Below are 9 crystals of three elements with their minimum direct gap, effective hole mass and effective electron mass. The values come from PBE+D3(BJ) calculations in CP2K 2026.2. All structures were first relaxed using PBEsol. Unlike the other columns, the mean atomic mass comes directly from the formula.

| crystal | structure | minimum direct gap (eV) | hole mass (mₑ) | electron mass (mₑ) | mean atomic mass (u) |
|---|---|---|---|---|---|
| ZnCO3 | R-3c | 4.627 | 1.7 | 0.7 | 25.08 |
| Cs2SiSe3 | C2/m | 2.201 | 1.5 | 1.2 | 88.47 |
| Mg2P2O7 | C2/m | 5.712 | 2.2 | 0.5 | 20.23 |
| MgCO3 | R-3c | 5.611 | 3.3 | 1.2 | 16.86 |
| Al2AsP | R3m | 2.210 | 0.3 | 0.3 | 39.96 |
| ZnCd7Se8 | P3m1 | 0.651 | 0.2 | 0.1 | 92.75 |
| Al5As2P3 | R3m | 2.315 | 0.3 | 0.3 | 37.77 |
| TlCu7O4 | C2/m | 0.489 | 0.4 | 0.2 | 59.43 |
| Ga5As3P2 | R3m | 0.858 | 0.1 | 0.1 | 63.53 |

Crystals that contain arsenic (3 of them) have an average effective electron mass of 0.2 mₑ, and the others one of 0.7 mₑ. Crystals with a larger effective hole mass mostly have a larger effective electron mass as well. Compare Mg2P2O7 with Cs2SiSe3: the effective hole mass is 2.2 mₑ and 1.5 mₑ respectively, so Mg2P2O7 has the larger effective hole mass, yet its effective electron mass is smaller (0.5 mₑ against 1.2 mₑ).